We have now calculated the mean nearest-neighbour distance and maximum atomic spin moment for 7 sheets that contain oxygen, using r2SCAN in VASP, and the results are collected in the table.

| crystal | mean nearest-neighbour distance (Å) | max. spin moment of an atom (μB) |
|---|---|---|
| VBrO | 2.1545 | 1.883 |
| MnBrO | 2.1483 | 3.880 |
| FeClO | 2.1180 | 4.114 |
| CrClO | 2.0961 | 2.914 |
| NiO | 1.9101 | 1.187 |
| CuMoTeO6 | 1.8493 | 0.698 |
| OsReO6 | 1.8164 | 0.677 |

Where the maximum atomic spin moment is larger, the mean nearest-neighbour distance is usually larger too. The trend does not hold for FeClO compared with VBrO. With 4.114 μB against 1.883 μB, FeClO has the larger maximum atomic spin moment, but its mean nearest-neighbour distance of 2.1180 Å is smaller than that of VBrO, which is 2.1545 Å. None of the other crystals reaches the mean nearest-neighbour distance of VBrO, which is 2.1545 Å, and none goes below that of OsReO6, which is 1.8164 Å.